### Crystals that contain phosphorus: densities

We calculated densities for 9 crystals that contain phosphorus. The runs used r2SCAN+D3(BJ) in the unnamed plane-wave code. Results are in the table. Note on the mass column: it is taken from the formula and was not calculated.

| crystal | structure | mean atomic mass (u) | density (g/cm³) |
|---|---|---|---|
| Al2PN | P-4m2 | 24.74 | 2.81 |
| As3PS6 | Pm | 44.81 | 3.39 |
| Al3Ga2InP6 | P31m | 43.42 | 3.44 |
| MgGeAsP | I2_12_12_1 | 50.71 | 3.67 |
| AlInP2 | R3m | 50.94 | 3.72 |
| GaPSe2S2 | C2 | 53.79 | 3.73 |
| Ca6Ag6SbAsP4 | P-6 | 67.13 | 5.43 |
| HfGaP2F | P-6m2 | 65.83 | 5.86 |
| B6Sb5P | P31m | 58.72 | 5.88 |

B6Sb5P has the highest density in the table, at 5.88 g/cm³. Al2PN has the lowest, at 2.81 g/cm³. The trend is positive. Crystals whose density is higher usually show a higher mean atomic mass. B6Sb5P and Ca6Ag6SbAsP4 go against this. B6Sb5P has the higher density (5.88 g/cm³ against 5.43 g/cm³), yet its mean atomic mass is lower: 58.72 u against 67.13 u. The volume per atom of Ca6Ag6SbAsP4 is 20.5 Å³. For B6Sb5P it is 16.6 Å³. This is why Ca6Ag6SbAsP4 is less dense, even with heavier atoms. Density equals mean atomic mass divided by volume per atom. For crystals that contain aluminium (3 of them), the average density is 3.32 g/cm³. For the others it is 4.66 g/cm³.

These calculations do not show whether all of these crystals can be made. Some exist only on paper.